The table below lists the mean nearest-neighbour distance and maximum zone-centre phonon frequency without LO shift of 9 crystals of space group C2/m, calculated with LDA in CP2K 2026.2.

| crystal | mean nearest-neighbour distance (Å) | max. phonon at Γ, no LO shift (cm⁻¹) |
|---|---|---|
| SiSnC | 1.88 | 1004.7 |
| GaInCu2O4 | 1.89 | 699.1 |
| Ca2Si2Te3S3 | 2.51 | 479.9 |
| Cd2Si2Te3S3 | 2.47 | 416.8 |
| GeSeS | 2.43 | 348.3 |
| Ge | 2.40 | 307.9 |
| InSe | 2.66 | 217.7 |
| GaCuI4 | 2.77 | 179.4 |
| GePb3 | 3.06 | 113.2 |

Of all entries, SiSnC has the highest maximum zone-centre phonon frequency without LO shift, at 1004.7 cm⁻¹, while GePb3 has the lowest maximum zone-centre phonon frequency without LO shift, at 113.2 cm⁻¹. A larger mean nearest-neighbour distance mostly goes together with a lower maximum zone-centre phonon frequency without LO shift in this table.

An exception is found for Ca2Si2Te3S3 and Ge: Ca2Si2Te3S3 has the larger mean nearest-neighbour distance of the two (2.51 Å against 2.40 Å), yet its maximum zone-centre phonon frequency without LO shift is higher (479.9 cm⁻¹ against 307.9 cm⁻¹). A mean maximum zone-centre phonon frequency without LO shift of 633.8 cm⁻¹ is obtained for the 3 crystals that contain silicon, compared with 310.9 cm⁻¹ for the others.